## Distance to the site's neighbours, substitution energy and density of states near the Fermi level computed for a set of point defects in crystals that contain aluminium

The table lists the distance to the site's neighbours, substitution energy and density of states near the Fermi level of 11 point defects in crystals that contain aluminium, calculated with PBEsol in VASP.

```
crystal      crystal structure                                                               defect  mean distance to neighbours (Å)  substitution energy (eV)  DOS within 0.4 eV of the Fermi level (states/eV per atom)
YAlNi                    P-62m                                           Cu-doped, cell of 27 atoms                           2.8222                     0.391                                                       0.71
CaAl2              cubic Laves                                           Ge-doped, cell of 24 atoms                           2.8355                    −0.333                                                       0.48
Ti2AlC                P6_3/mmc                                            B-doped, cell of 32 atoms                           2.1419                     1.555                                                       0.42
Ti4AlGaC2                P-6m2                                            B-doped, cell of 32 atoms                           2.1416                     1.550                                                       0.41
Al4RhIr                 P4/mmm                                           Mn-doped, cell of 24 atoms                           2.5412                     1.384                                                       0.38
BaAl4                   I4/mmm  Si-doped, −1.5% biaxial strain in the (001) plane, cell of 25 atoms                           2.6086                    −0.107                                                       0.35
Al4Ni3Cu                P4/mmm                                           Pt-doped, cell of 32 atoms                           2.5848                    −0.631                                                       0.32
AlCu                      R-3m                                           Zn-doped, cell of 32 atoms                           2.6580                     0.162                                                       0.31
YAl3                  P6_3/mmc                                           Si-doped, cell of 24 atoms                           2.9837                    −0.245                                                       0.30
AlGa5Sb3As3                 R3                                           Fe-doped, cell of 24 atoms                           2.4595                     1.710                                                       0.25
Al2In4PN5                   Cm                                           Ge-doped, cell of 24 atoms                           1.9683                     2.645                                                       0.10
```

- Substitution energy and distance to the site's neighbours tended to move in opposite directions: where the substitution energy was higher, the distance to the site's neighbours was mostly smaller.
- One exception was Cu-doped YAlNi: its substitution energy was higher than that of Pt-doped Al4Ni3Cu (0.391 eV against −0.631 eV), yet its distance to the site's neighbours was larger (2.8222 Å against 2.5848 Å).
- Of all entries, the distance to the site's neighbours of Si-doped YAl3 was largest (2.9837 Å), and that of Ge-doped Al2In4PN5 was smallest (1.9683 Å).

Each defect was neutral, and its energy was calculated for atoms exchanged with the pure elements.